This entry covers 9 crystals of space group Fm-3m. Their mean nearest-neighbour distance, formation energy and density come from MACE-MPA-0 calculations run in MACE 0.3.16.

| crystal | mean nearest-neighbour distance (Å) | formation energy (eV/atom) | density (g/cm³) |
|---|---|---|---|
| LaPb2PO6 | 2.0355 | -2.0873 | 8.2 |
| Ba2CaOsO6 | 2.1894 | -2.4282 | 6.6 |
| YTaGe2O6 | 2.1987 | -2.0143 | 5.8 |
| Mn3Al | 2.4879 | -0.1308 | 6.7 |
| La2TiNiS6 | 2.4954 | -1.3027 | 4.7 |
| MnNi6Pt | 2.5618 | -0.1053 | 10.5 |
| Rb2PtCl6 | 2.6456 | -1.3631 | 3.5 |
| FeRu7 | 2.6887 | 0.1532 | 11.5 |
| LiTlCl3 | 2.9005 | -0.9751 | 3.1 |

The formation energy ranges from -2.4282 eV/atom for Ba2CaOsO6 up to 0.1532 eV/atom for FeRu7. In general, where the formation energy is higher, the mean nearest-neighbour distance is larger too, with some exceptions. Mn3Al and Rb2PtCl6 go against this: Mn3Al has a formation energy of -0.1308 eV/atom and Rb2PtCl6 one of -1.3631 eV/atom, but the mean nearest-neighbour distance is 2.4879 Å for Mn3Al and 2.6456 Å for Rb2PtCl6, so that of Mn3Al is smaller.

Calculations of this kind do not show whether all of these crystals can actually be made, and some of them exist only on paper.